# Computed minimum direct gap, mean nearest-neighbour distance and ionisation energy for a set of films that contain bismuth

For 6 films that contain bismuth, the minimum direct gap, mean nearest-neighbour distance and ionisation energy are given in the following table. The values were obtained from calculations with WC in SIESTA 5.4.2.

| crystal | crystal structure | film | minimum direct gap (eV) | mean nearest-neighbour distance (Å) | ionisation energy (eV) |
|---|---|---|---|---|---|
| InBi(110) | zinc blende | 9.7 Å | 0.25 | 2.9179 | 4.0 |
| LuScBiSb(11-20) | R3m | 4.3 Å | 0.76 | 2.8490 | 4.2 |
| GaBi(110) | zinc blende | 4.6 Å | 1.10 | 2.7318 | 4.3 |
| CsBiBrF5(11-20) | – | 8 Å, Br at the surface | 1.32 | 2.2529 | 7.4 |
| CsBiClF5(11-20) | – | 8 Å, Cl at the surface | 1.76 | 2.2305 | 8.1 |
| CsBiF6(11-20) | – | 8 Å, F at the surface | 2.63 | 2.1734 | 9.3 |

The highest ionisation energy in the table is found for CsBiF6(11-20) (9.3 eV), and the lowest ionisation energy for InBi(110) (4.0 eV). Without exception, the crystal that comes first by mean nearest-neighbour distance comes last by ionisation energy, and so on through the whole table. For the 3 crystals that contain fluorine, the ionisation energy averages 8.3 eV. The remaining crystals average 4.2 eV.